### The distance to the site's neighbours, substitution energy and gap between filled and empty levels of point defects in crystals that contain fluorine

None of the numbers in this table were measured. They are the distance to the site's neighbours, substitution energy and gap between filled and empty levels of 6 point defects in crystals that contain fluorine, computed with r2SCAN in the unnamed code.

```
crystal    crystal structure                      defect  mean distance to neighbours (Å)  substitution energy (eV)  gap between filled and empty levels (eV)
MnNiF6                   R-3  Sn-doped, cell of 32 atoms                             1.96                      0.02                                     1.738
KNaMg2F6              P4/mmm  Rb-doped, cell of 40 atoms                             2.85                      0.20                                     7.611
MgInAg2F7               Imma  Cd-doped, cell of 44 atoms                             2.24                      2.53                                     0.000
BaMgF4                Cmc2_1  Zn-doped, cell of 24 atoms                             2.04                      3.67                                     6.770
LiF                rock salt  Cl-doped, cell of 54 atoms                             2.22                      3.72                                     8.941
CaF2                fluorite  Ta-doped, cell of 24 atoms                             2.30                      8.73                                     0.000
```

The substitution energy does not appear to follow the gap between filled and empty levels in any clear way for this set of crystals.